## Crystals of space group P1 that contain sulfur: computed bulk modulus, lattice parameter b and lattice parameter a

We calculated bulk modulus, lattice parameter b and lattice parameter a for 10 crystals of space group P1 that contain sulfur with Stillinger-Weber in LAMMPS, and the results are collected in the table below.

\begin{tabular}{lrrr}
\hline
crystal & bulk modulus (GPa) & b (Å) & a (Å) \\
\hline
Zn2Cd4Te5S & 51 & 7.623 & 6.240 \\
Zn2CdSe2S & 69 & 6.995 & 6.994 \\
Zn3Hg3Se2S4 & 75 & 6.995 & 7.004 \\
ZnHg2SeS2 & 69 & 7.081 & 7.085 \\
Zn4Cd6Te3SeS6 & 66 & 8.331 & 7.188 \\
Zn12Te10SeS & 63 & 9.502 & 7.348 \\
Zn3Cd8HgSe10S2 & 58 & 8.377 & 8.013 \\
Zn4Cd8Te4SeS7 & 61 & 8.356 & 8.074 \\
ZnCd8Hg3Se10S2 & 56 & 8.474 & 8.109 \\
Zn4Cd8Te4Se3S5 & 60 & 8.411 & 8.111 \\
\hline
\end{tabular}

Sorting by lattice parameter a mostly sorts by lattice parameter b as well: crystals with a larger lattice parameter a generally show a larger lattice parameter b. Zn3Hg3Se2S4 goes against this: its lattice parameter a is larger than that of Zn2Cd4Te5S (7.004 Å against 6.240 Å), yet its lattice parameter b is smaller (6.995 Å against 7.623 Å). Averaged over the 5 crystals that contain tellurium, the lattice parameter b is 8.445 Å. The others average 7.584 Å.